Here we look at 10 point defects in crystals that contain antimony. For each one, the defect formation energy, outward shift of the neighbours and maximum shift of a host atom were calculated with SevenNet-0+D3(BJ), using SevenNet 0.13.0.

```
crystal      crystal structure                                                defect  defect formation energy (eV)  mean outward shift of neighbours (Å)  max. shift of a host atom (Å)
Ba2AlSbO6               P4/mmm            O vacancy (next to 2 Sb), cell of 29 atoms                           3.9                                 -0.01                          0.114
Ga6Sb5As                  P3m1            Sb vacancy (site 1 of 5), cell of 35 atoms                           1.9                                 -0.57                          0.640
Al5SbAs3P                   Cm  Al vacancy (next to 2 As and 2 Sb), cell of 29 atoms                           1.5                                 -0.32                          0.421
Bi4Sb2Te5Se               P3m1     Te-on-Bi antisite (site 3 of 4), cell of 36 atoms                           0.8                                  0.04                          0.062
BiSbS3                      Cm            S vacancy (next to 2 Sb), cell of 29 atoms                           0.8                                  0.10                          0.368
GaInSb2                   P3m1                   Sb-on-In antisite, cell of 36 atoms                           0.7                                  0.07                          0.100
GaSb               zinc blende                   Ga-on-Sb antisite, cell of 32 atoms                           0.5                                 -0.12                          0.125
BiSb3Te5Se                 R3m     Te-on-Sb antisite (site 2 of 3), cell of 30 atoms                           0.5                                  0.02                          0.031
In3SbAs2                    Cm     As-on-Sb antisite (site 2 of 2), cell of 24 atoms                          -0.3                                 -0.12                          0.171
AlIn2SbAs2                P3m1                   As-on-Sb antisite, cell of 24 atoms                          -0.5                                 -0.14                          0.214
```

The highest defect formation energy in this table is that of the O vacancy in Ba2AlSbO6, 3.9 eV, while the lowest is that of the As-on-Sb antisite in AlIn2SbAs2, -0.5 eV. Knowing the defect formation energy of a crystal in this table tells us little about its maximum shift of a host atom.

We treat the defects as neutral, and the energies assume that atoms are exchanged with the pure elements.